## Computed maximum atomic spin moment and maximum gap near the Fermi level for point defects in crystals that contain fluorine

Calculations with r2SCAN, run in the unnamed code, provide the maximum atomic spin moment and maximum gap near the Fermi level of the 9 point defects in crystals that contain fluorine below. Before these calculations, a relaxation with PBEsol fixed the crystal structures.

| crystal | crystal structure | defect | max. spin moment of an atom (μB) | max. gap near the Fermi level (eV) |
|---|---|---|---|---|
| RbKAs2F12 | P-1 | Si-doped, cell of 32 atoms | 0.157 | 6.0 |
| RbBF4 | Cmcm | F vacancy (site 2 of 2), cell of 35 atoms | 0.134 | 5.3 |
| PaNa3F8 | I4/mmm | F vacancy, cell of 23 atoms | 0.542 | 5.1 |
| RbKAl2F8 | Cmmm | Ge-doped, cell of 24 atoms | 0.241 | 4.2 |
| BaInBO3F2 | P-62c | In vacancy, cell of 47 atoms | 0.435 | 3.5 |
| Na2AlNiF7 | Imma | Li interstitial, cell of 45 atoms | 1.569 | 2.7 |
| Fe2TeSO8F2 | C2 | O interstitial, cell of 29 atoms | 3.918 | 1.6 |
| CoF2 | P4_2/mnm | Cu-doped, −1.6% biaxial strain in the (001) plane, cell of 24 atoms | 2.654 | 1.2 |
| Li4Co3OF8 | Cm | Co vacancy (site 1 of 3), cell of 47 atoms | 2.615 | 0.5 |

The table places Si-doped RbKAs2F12 at the top in maximum gap near the Fermi level with 6.0 eV and the Co vacancy in Li4Co3OF8 at the bottom with 0.5 eV. As a rule, the maximum gap near the Fermi level is smaller where the maximum atomic spin moment is larger, with some exceptions. Against the trend, the maximum gap near the Fermi level of the O interstitial in Fe2TeSO8F2 is larger than that of the Co vacancy in Li4Co3OF8, 1.6 eV against 0.5 eV, although its maximum atomic spin moment is larger, 3.918 μB against 2.615 μB. The 3 crystals that contain rubidium have a mean maximum gap near the Fermi level of 5.2 eV, the others a mean of 2.4 eV.